Crystals of space group Pmm2 that contain oxygen: computed band gaps

I calculated the band gaps of 6 crystals of space group Pmm2 that contain oxygen with WC in Quantum ESPRESSO 7.5. The results are in the table. These values rest on structures relaxed with PBEsol. The mean atomic mass is not an output of the calculations but is fixed by the formula.

```
crystal    mean atomic mass (u)  band gap (eV)
HfTiPb2O6                    74          2.327
HfSnPb2O6                    81          2.316
ZrSnPb2O6                    72          2.269
TiSnPb2O6                    68          2.081
ScAuSn2O6                    58          0.544
Hf2TaGeO8                    62          0.000
```

The band gap is largest for HfTiPb2O6 (2.327 eV) and smallest for Hf2TaGeO8 (0.000 eV). There is a tendency for the band gap to be larger in crystals whose mean atomic mass is higher. HfSnPb2O6 and HfTiPb2O6 go against this. The mean atomic mass of HfSnPb2O6 is higher (81 u against 74 u), but its band gap is smaller (2.316 eV against 2.327 eV). The band gap increases step by step along TiSnPb2O6 2.081 eV, ZrSnPb2O6 2.269 eV, HfSnPb2O6 2.316 eV, where only one element moves down a group.